## A data brief on crystals of space group Imm2 that contain arsenic: minimum direct gap and lattice parameter a

Listed here are 14 crystals of space group Imm2 that contain arsenic together with their minimum direct gap and lattice parameter a. The values come from PBEsol calculations run in Quantum ESPRESSO. The mean atomic mass in the table follows from the chemical formula alone.

| crystal | minimum direct gap (eV) | mean atomic mass (u) | a (Å) |
|---|---|---|---|
| GaB2As3 | 0.681 | 53 | 3.551 |
| Al2GaAs3 | 1.347 | 58 | 4.015 |
| Al3Sb2As | 1.079 | 67 | 4.243 |
| Al2In3As2P3 | 0.897 | 64 | 4.084 |
| Al2In5As6P | 0.217 | 79 | 4.201 |
| Sr2Ca2As2O | 1.086 | 60 | 4.587 |
| Ga2BAs2P | 0.488 | 55 | 3.678 |
| In3AsP2 | 0.200 | 80 | 4.203 |
| Al5AsP4 | 1.286 | 33 | 3.898 |
| Al3AsP2 | 1.444 | 36 | 3.916 |
| ScAlInAs3 | 1.115 | 69 | 4.164 |
| Ga3AsP2 | 1.294 | 58 | 3.898 |
| Al3Ga2AsP4 | 1.433 | 42 | 3.886 |
| Ga2InAsP2 | 0.668 | 65 | 3.978 |

In most cases, a crystal whose lattice parameter a is larger also has a higher mean atomic mass. For Sr2Ca2As2O and ScAlInAs3, the relation is reversed. The lattice parameter a of Sr2Ca2As2O is larger (4.587 Å against 4.164 Å), but its mean atomic mass is lower (60 u against 69 u). Along Al3AsP2 3.916 Å, Ga3AsP2 3.898 Å, In3AsP2 4.203 Å, the lattice parameter a follows no single direction as the element moves down its group.